# Values of maximum shift of a host atom and outward shift of the neighbours across boron vacancies

The table lists the maximum shift of a host atom and outward shift of the neighbours of 17 boron vacancies, calculated with PET-OMAD-S in UPET.

```json
[
  {"crystal": "YSc3B8", "crystal structure": "P6/mmm", "defect": "B vacancy (site 2 of 2), cell of 23 atoms", "max. shift of a host atom (Å)": 0.25, "mean outward shift of neighbours (Å)": 0.209},
  {"crystal": "MgHfB4", "crystal structure": "Pmmm", "defect": "B vacancy (site 1 of 2), cell of 23 atoms", "max. shift of a host atom (Å)": 0.22, "mean outward shift of neighbours (Å)": 0.161},
  {"crystal": "Ti3NbB4", "crystal structure": "Pm", "defect": "B vacancy (site 1 of 4), −2.4% biaxial strain in the (010) plane, cell of 31 atoms", "max. shift of a host atom (Å)": 0.14, "mean outward shift of neighbours (Å)": 0.144},
  {"crystal": "Ta3V3B4", "crystal structure": "P2/m", "defect": "B vacancy (site 1 of 2), cell of 29 atoms", "max. shift of a host atom (Å)": 0.14, "mean outward shift of neighbours (Å)": 0.137},
  {"crystal": "MgAlB4", "crystal structure": "Immm", "defect": "B vacancy, cell of 23 atoms", "max. shift of a host atom (Å)": 0.16, "mean outward shift of neighbours (Å)": 0.117},
  {"crystal": "ScTaB4", "crystal structure": "Pmmm", "defect": "B vacancy (site 2 of 2), cell of 23 atoms", "max. shift of a host atom (Å)": 0.09, "mean outward shift of neighbours (Å)": 0.062},
  {"crystal": "HfTiB4", "crystal structure": "P6/mmm", "defect": "B vacancy, cell of 23 atoms", "max. shift of a host atom (Å)": 0.05, "mean outward shift of neighbours (Å)": 0.053},
  {"crystal": "B", "crystal structure": "R-3m", "defect": "B vacancy (7-fold site), cell of 47 atoms", "max. shift of a host atom (Å)": 0.14, "mean outward shift of neighbours (Å)": 0.025},
  {"crystal": "WB2", "crystal structure": "P6_3/mmc", "defect": "B vacancy (site 1 of 3), cell of 47 atoms", "max. shift of a host atom (Å)": 0.04, "mean outward shift of neighbours (Å)": 0.008},
  {"crystal": "NbB2", "crystal structure": "P6/mmm", "defect": "B vacancy, cell of 23 atoms", "max. shift of a host atom (Å)": 0.03, "mean outward shift of neighbours (Å)": 0.002},
  {"crystal": "BaIr2B2", "crystal structure": "I4/mmm", "defect": "B vacancy, cell of 24 atoms", "max. shift of a host atom (Å)": 0.07, "mean outward shift of neighbours (Å)": -0.005},
  {"crystal": "NiB", "crystal structure": "Cmcm", "defect": "B vacancy, cell of 23 atoms", "max. shift of a host atom (Å)": 0.09, "mean outward shift of neighbours (Å)": -0.023},
  {"crystal": "CoNi2B3", "crystal structure": "Amm2", "defect": "B vacancy (site 3 of 4), cell of 35 atoms", "max. shift of a host atom (Å)": 0.06, "mean outward shift of neighbours (Å)": -0.031},
  {"crystal": "NaPt3B", "crystal structure": "P6/mmm", "defect": "B vacancy, cell of 29 atoms", "max. shift of a host atom (Å)": 0.10, "mean outward shift of neighbours (Å)": -0.056},
  {"crystal": "MoB2", "crystal structure": "R-3m", "defect": "B vacancy (site 2 of 2), cell of 23 atoms", "max. shift of a host atom (Å)": 0.06, "mean outward shift of neighbours (Å)": -0.059},
  {"crystal": "Li4Pd3Pt3B2", "crystal structure": "P2_1", "defect": "B vacancy (site 1 of 2), cell of 23 atoms", "max. shift of a host atom (Å)": 0.27, "mean outward shift of neighbours (Å)": -0.097},
  {"crystal": "AlBP2", "crystal structure": "P3m1", "defect": "B vacancy (site 2 of 3), cell of 47 atoms", "max. shift of a host atom (Å)": 1.73, "mean outward shift of neighbours (Å)": -0.346}
]
```

The outward shift of the neighbours varies without a discernible dependence on the maximum shift of a host atom. The B vacancy in YSc3B8 has the largest outward shift of the neighbours in the table at 0.209 Å, while the B vacancy in AlBP2 has the smallest at -0.346 Å.